# Data set: maximum atomic spin moment and maximum zone-centre phonon frequency without LO shift of crystals that contain cadmium

The table below gives calculated maximum atomic spin moment and maximum zone-centre phonon frequency without LO shift for 6 crystals that contain cadmium, obtained with r2SCAN as implemented in VASP 6.6.1.

| crystal | max. spin moment of an atom (μB) | max. phonon at Γ, no LO shift (cm⁻¹) |
|---|---|---|
| GdCd (CsCl type) | 7.0 | 111.2 |
| SmCd (CsCl type) | 5.4 | 104.1 |
| MnCdSe2 (R3m) | 4.5 | 215.4 |
| MnCdTe2 (R3m) | 4.4 | 179.9 |
| MnCd (CsCl type) | 4.1 | 165.6 |
| Cr2CdS4 (spinel) | 3.1 | 388.2 |

There is a broad tendency for a larger maximum atomic spin moment to go with a lower maximum zone-centre phonon frequency without LO shift. The trend does not hold for MnCdSe2 and MnCd. Although MnCdSe2 has the larger maximum atomic spin moment of the two (4.5 μB versus 4.1 μB), its maximum zone-centre phonon frequency without LO shift of 215.4 cm⁻¹ is higher than that of MnCd (165.6 cm⁻¹). Across the set, maximum atomic spin moment ranges from 3.1 μB for Cr2CdS4 to 7.0 μB for GdCd.